**Crystals of space group R-3c: effective electron mass, volume per atom, effective hole mass and minimum direct gap**

Each row holds one of 8 crystals of space group R-3c, together with its effective electron mass, volume per atom, effective hole mass and minimum direct gap. The values come from PBEsol calculations run in GPAW 26.7.0.

| crystal | electron mass (mₑ) | volume per atom (Å³) | hole mass (mₑ) | minimum direct gap (eV) |
|---|---|---|---|---|
| TlPbBr3 | 0.694 | 36.4 | 0.29 | 2.2 |
| Al2Se3 | 0.100 | 20.4 | 0.50 | 1.4 |
| Ga2S3 | 0.073 | 18.2 | 0.55 | 0.7 |
| AlBO3 | 0.907 | 8.0 | 1.25 | 5.9 |
| InBO3 | 0.438 | 10.5 | 1.51 | 3.3 |
| CdCO3 | 0.585 | 11.4 | 1.61 | 3.7 |
| ScBO3 | 1.421 | 9.9 | 1.64 | 4.3 |
| CaCO3 | 1.749 | 12.2 | 2.49 | 5.1 |

Across the table, a smaller volume per atom is mostly found in crystals whose minimum direct gap is larger. Against this tendency, TlPbBr3 has a larger minimum direct gap than Ga2S3 (2.2 eV against 0.7 eV) but a larger volume per atom (36.4 Å³ against 18.2 Å³). In the comparison of CaCO3 with InBO3, the tendency breaks down as well. The minimum direct gap is larger for CaCO3 (5.1 eV) than for InBO3 (3.3 eV), but the volume per atom of CaCO3, 12.2 Å³, is larger than the 10.5 Å³ found for InBO3. Of all entries, TlPbBr3 has the largest volume per atom (36.4 Å³) and AlBO3 the smallest (8.0 Å³). A mean volume per atom of 10.4 Å³ is found for the 5 crystals that contain oxygen, and one of 25.0 Å³ for all others.